## Band gaps of crystals that contain nitrogen

The table lists the band gaps of 8 crystals that contain nitrogen, as calculated with GLLB-SC in GPAW 26.7.0. The crystal structures were relaxed beforehand with PBEsol. Mean atomic masses are obtained from the formulas alone and were not calculated.

| crystal | structure | band gap (eV) | mean atomic mass (u) |
|---|---|---|---|
| SnH5CBr3N2 | Amm2 | 1.695 | 33.62 |
| ScInN2 | I4_1/amd | 2.629 | 46.95 |
| Ga3P2N | Cmc2_1 | 2.638 | 47.52 |
| Zr2N2O | I4/mmm | 3.401 | 45.29 |
| Al2InN3 | P-3m1 | 4.181 | 35.13 |
| LiMgN | half-Heusler | 4.609 | 15.08 |
| Ge2CN4 | Aea2 | 5.340 | 30.47 |
| BN | wurtzite | 7.715 | 12.41 |

The mean atomic mass is mostly lower where the band gap is larger. This tendency is not followed by Ga3P2N and SnH5CBr3N2. Although Ga3P2N has the larger band gap (2.638 eV against 1.695 eV), its mean atomic mass is higher (47.52 u against 33.62 u). The largest band gap in the table is found for BN (7.715 eV), the smallest for SnH5CBr3N2 (1.695 eV).